The table that follows gathers 16 crystals of space group P6_3/mmc together with their density and volume per atom. The values are not measured but calculated, with HSE06 as implemented in the unnamed plane-wave code. Unlike the other columns, the mean atomic mass requires no calculation of the kind described here, since it is fixed by the formula.

```
crystal  density (g/cm³)  mean atomic mass (u)  volume per atom (Å³)
MgWN2             10.229                    59                   9.6
ZnWN2             11.791                    69                   9.8
ScTaN2             9.923                    63                  10.6
AlAgO2             6.279                    42                  11.0
Ti3SiC2            4.584                    33                  11.8
Cr3Ge              7.909                    57                  12.0
Rh                12.661                   103                  13.5
Ru3Mo             12.102                   100                  13.7
Ru3W              14.638                   122                  13.8
MoP                7.472                    63                  14.1
ZrAlNi2            6.785                    59                  14.4
YCuO2              4.996                    46                  15.3
CaCuP              4.011                    45                  18.6
Si                 2.319                    28                  20.1
CaCuSb             5.277                    75                  23.6
BaZnSi             4.703                    77                  27.2
```

A higher density goes, in most cases, with a higher mean atomic mass. A counterexample: Cr3Ge (density 7.909 g/cm³, mean atomic mass 57 u) and BaZnSi (density 4.703 g/cm³, mean atomic mass 77 u). The density of Cr3Ge is higher, yet its mean atomic mass is lower. Despite its heavier atoms, BaZnSi is less dense than Cr3Ge. The reason is the volume per atom, 27.2 Å³ for BaZnSi and 12.0 Å³ for Cr3Ge. Likewise, MgWN2 has a higher density than CaCuSb, at 10.229 g/cm³ against 5.277 g/cm³, while its mean atomic mass of 59 u is nonetheless lower than the value of 75 u for CaCuSb. I attribute the lower density of CaCuSb to the room its atoms take up alone: 23.6 Å³ per atom, against 9.6 Å³ in MgWN2. This outweighs the greater mean atomic mass of CaCuSb.